**Calculated density, maximum atomic spin moment and band gap for crystals that contain calcium**

This table covers 9 crystals that contain calcium. It gives their density, maximum atomic spin moment and band gap, calculated with PBEsol. The program was the unnamed code. With PBEsol, band gaps usually come out too small.

```
crystal     structure  density (g/cm³)  max. spin moment of an atom (μB)  band gap (eV)
CaMnSbBr         Pmm2             4.49                              4.28           0.00
Ca3MnO4        P4/mmm             3.87                              4.12           0.30
Ca2TiFeO6      P4/mmm             4.30                              2.47           0.00
CaMnF6          Fm-3m             2.63                              2.47           2.39
CaReF6           R-3m             5.60                              1.68           1.56
Ca2Co2O5         Pbam             4.76                              1.66           0.00
CaCoO2         P4/mmm             4.89                              1.44           0.00
Sr2CaRu3O9     P4/mmm             6.20                              0.89           0.00
SrCaRu2O6    P4_2/mcm             6.11                              0.80           0.00
```

The density is highest for Sr2CaRu3O9, 6.20 g/cm³, and lowest for CaMnF6, 2.63 g/cm³. The maximum atomic spin moment and the density tend to move in opposite directions. A larger maximum atomic spin moment usually comes with a lower density. Not every pair fits. For CaMnSbBr the maximum atomic spin moment is 4.28 μB and the density is 4.49 g/cm³. For CaMnF6 they are 2.47 μB and 2.63 g/cm³. The density of CaMnSbBr is higher, although its maximum atomic spin moment is larger.